The values in this table are calculated maximum gap near the Fermi level and maximum atomic spin moment for 8 point defects in crystals that contain gallium, obtained with WC as implemented in GPAW. Before these calculations, all structures had been relaxed with PBE.

| crystal | crystal structure | defect | max. gap near the Fermi level (eV) | max. spin moment of an atom (μB) |
|---|---|---|---|---|
| Al5GaN6 | P31m | C-doped, cell of 36 atoms | 2.8 | 0.181 |
| Al2GaInO6 | R3 | In vacancy, cell of 39 atoms | 2.7 | 0.303 |
| AlGa3O6 | Cm | Ga vacancy (site 1 of 3), cell of 29 atoms | 2.5 | 0.301 |
| Al3Ga2InP6 | P31m | Al vacancy, cell of 35 atoms | 1.3 | 0.128 |
| Al2Ga3InN6 | Cm | Al vacancy (site 1 of 2), cell of 35 atoms | 1.0 | 0.237 |
| GaN | wurtzite | Ga interstitial, cell of 37 atoms | 0.9 | 0.112 |
| AlGaInN3 | Pmm2 | In vacancy (site 2 of 2), cell of 23 atoms | 0.3 | 0.249 |
| Al3GaP4 | P-43m | Al-on-P antisite, cell of 32 atoms | 0.3 | 0.190 |

Within this table, the maximum gap near the Fermi level does not follow the maximum atomic spin moment in any clear way. The In vacancy in Al2GaInO6 has the largest maximum atomic spin moment, 0.303 μB, while the Ga interstitial in GaN has the smallest, 0.112 μB.